**Distance to the site's neighbours, change in volume per atom and maximum gap near the Fermi level for a set of point defects in crystals that contain nitrogen**

Calculated values of the distance to the site's neighbours, change in volume per atom and maximum gap near the Fermi level follow for 17 point defects in crystals that contain nitrogen. The method is PBE, and the program is VASP 6.6.1.

```
crystal,crystal structure,defect,mean distance to neighbours (Å),change in volume (%),max. gap near the Fermi level (eV)
Ge3N4,I-43d,"Se-doped, cell of 28 atoms",2.357,6.8,0.513
AlB3N4,Cm,6.25% Si,1.915,6.0,1.973
BaSi6N8,Imm2,"S-doped, cell of 30 atoms",2.122,2.6,2.884
Al2InN3,Cmc2_1,16.7% O,2.010,2.5,0.800
Sc2GaInN4,P2/m,"Sn-doped, cell of 32 atoms",2.266,1.8,1.567
AlN,zinc blende,"Cd-doped, cell of 54 atoms",2.170,1.8,2.803
Al2GaN3,P3m1,"In-doped, cell of 48 atoms",2.101,1.5,2.527
Sc3Al2InN6,P3m1,"Hg-doped, cell of 36 atoms",2.277,1.4,1.615
GaN,zinc blende,"O-doped, cell of 32 atoms",2.058,1.4,1.302
Hf3Si3N8,R3,6.25% C,1.908,1.2,1.526
Al4PN3,Pm,"C-doped, +1.5% biaxial strain in the (001) plane, cell of 32 atoms",1.972,0.9,0.806
ScAlInN3,P3m1,"C-doped, cell of 48 atoms",2.264,0.5,0.685
YAl4GaN6,Cm,"Si-doped, cell of 24 atoms",1.834,-0.3,2.353
Ga2InN3,Cmc2_1,12.5% Si,1.813,-0.7,0.563
ScAl3N4,Pmm2,8.33% Si,1.794,-1.0,2.432
Al6C3N2,R-3m,11.1% O,1.953,-1.4,1.715
Sc3GaN4,R-3m,"Co-doped, cell of 32 atoms",2.120,-1.5,0.584
```

The maximum gap near the Fermi level ranges from 0.513 eV for Se-doped Ge3N4 to 2.884 eV for S-doped BaSi6N8. In this table, the maximum gap near the Fermi level and the change in volume per atom show no clear relation. Of the crystals in the table, 5 contain indium. Their mean maximum gap near the Fermi level is 1.046 eV, against 1.785 eV for the remaining ones.